## A table of band gap and ionisation energy for films that contain indium

The table below lists the band gap and ionisation energy of 7 films that contain indium, calculated with PBEsol in SIESTA. Before these calculations, the structures had been relaxed with a different method, r2SCAN.

| crystal | crystal structure | film | band gap (eV) | ionisation energy (eV) |
|---|---|---|---|---|
| Ga2In3Sb2As3(11-20) | R3m | 4.3 Å | 1.4 | 5.0 |
| In3AsP2(11-20) | P3m1 | 8.4 Å | 1.3 | 5.0 |
| YSc2AlInN5(010) | Imm2 | 4.6 Å | 1.1 | 3.7 |
| InAgSe2(110) | I-42d | 10.9 Å | 1.1 | 5.6 |
| In5P3N2(11-20) | R3m | 5.8 Å | 0.5 | 4.9 |
| InN(10-10) | wurtzite | 9.2 Å | 0.4 | 5.1 |
| Ga2InSb3(010) | Imm2 | 20.2 Å | 0.4 | 4.4 |

InAgSe2(110) has the highest ionisation energy, 5.6 eV, and YSc2AlInN5(010) the lowest, 3.7 eV. There is no clear tendency between band gap and ionisation energy among these crystals.